## Films that contain indium: density of states near the Fermi level and work function

The data set contains 8 films that contain indium. For each, the density of states near the Fermi level and work function were calculated with HSE06, using the unnamed plane-wave code. The geometries used here were obtained from an earlier relaxation with r2SCAN.

| crystal | crystal structure | film | DOS within 0.2 eV of the Fermi level (states/eV per atom) | work function (eV) |
|---|---|---|---|---|
| La4InTe3(100) | I4/mmm | 9.6 Å | 0.368 | 3.069 |
| V2In(100) | I4/mmm | 4.7 Å | 0.508 | 3.533 |
| Nb8In(100) | I4/mmm | 14.7 Å | 0.878 | 3.840 |
| Sc6In2O(111) | Fm-3m | 15.4 Å | 0.876 | 3.902 |
| Ti3In3Ir2(10-10) | P-62m | 19.0 Å | 0.341 | 4.183 |
| Hf2In5(100) | P4/mbm | 5.1 Å | 0.494 | 4.214 |
| InNi3(0001) | P6_3/mmc | 6.2 Å | 0.236 | 4.473 |
| InPt3(111) | Cu3Au type | 11.5 Å | 0.529 | 4.852 |

The work function ranges from 3.069 eV for La4InTe3(100) to 4.852 eV for InPt3(111). No systematic connection between the density of states near the Fermi level and the work function is apparent in these data.